Data brief on films that contain manganese: band gap, electron affinity and maximum atomic spin moment

The table lists 10 films that contain manganese with their band gap, electron affinity and maximum atomic spin moment. I calculated all values with PBE in GPAW.

| crystal | crystal structure | film | band gap (eV) | electron affinity (eV) | max. spin moment of an atom (μB) |
|---|---|---|---|---|---|
| Na2MnCl4(010) | Pbam | 6.0 Å | 2.042 | 3.279 | 4.4 |
| NaMnF4(001) | P2_1/c | 11.2 Å | 1.530 | 4.960 | 3.6 |
| RbMnBr3(10-10) | P6_3/mmc | 6.6 Å | 1.297 | 3.366 | 4.3 |
| MnZnTeO(11-20) | P3m1 | 3.9 Å | 0.884 | 3.400 | 4.3 |
| MnZnSO(11-20) | P3m1 | 5.5 Å | 0.626 | 3.932 | 4.3 |
| MgMnS2(010) | Cm | 7.3 Å | 0.588 | 4.462 | 4.2 |
| MnCdS2(11-20) | R3m | 8.2 Å | 0.553 | 4.274 | 4.2 |
| MnCdPI(11-20) | P3m1 | 3.9 Å | 0.440 | 4.069 | 4.1 |
| MnCdTe2(11-20) | P-3m1 | 8.5 Å | 0.213 | 4.753 | 4.2 |
| Mn2HgS3(100) | Imm2 | 4.1 Å | 0.175 | 4.395 | 4.2 |

As a rule, the electron affinity is smaller where the maximum atomic spin moment is larger, with some exceptions. MgMnS2(010) and MnCdPI(11-20) do not fit the tendency. With 4.2 μB against 4.1 μB, MgMnS2(010) has the larger maximum atomic spin moment, while its electron affinity of 4.462 eV is larger than the 4.069 eV of MnCdPI(11-20). Of all entries, NaMnF4(001) shows the largest electron affinity, 4.960 eV. At the other end is Na2MnCl4(010), with 3.279 eV.